Table of minimum direct gaps for crystals of space group P2

GPAW 26.7.0 calculations with GLLB-SC gave the minimum direct gaps of the 8 crystals of space group P2 in the table. Structures were relaxed beforehand with PBE+D3(BJ). Unlike the other columns, the mean atomic mass is fixed by the formula alone.

| crystal | minimum direct gap (eV) | mean atomic mass (u) |
|---|---|---|
| ZrHfF8 | 10.2 | 42 |
| ZrHfCl4F4 | 6.7 | 49 |
| ZrHfCl8 | 6.1 | 55 |
| ZrHfBr8 | 4.8 | 91 |
| ScTaCl8 | 3.9 | 51 |
| ZrHfI4Cl4 | 3.3 | 92 |
| ZrHfI8 | 3.1 | 128 |
| Zn2AsBr | 1.0 | 71 |

Of all entries, ZrHfF8 reaches the largest minimum direct gap, 10.2 eV, while Zn2AsBr has the smallest minimum direct gap, 1.0 eV. In this table, a larger minimum direct gap usually comes with a lower mean atomic mass. The tendency fails for ZrHfI4Cl4 compared with Zn2AsBr. Its minimum direct gap is larger (3.3 eV against 1.0 eV), but its mean atomic mass is higher (92 u against 71 u). In the series ZrHfF8 10.2 eV, ZrHfCl8 6.1 eV, ZrHfBr8 4.8 eV, ZrHfI8 3.1 eV, where one element moves down its group, the minimum direct gap falls at each step.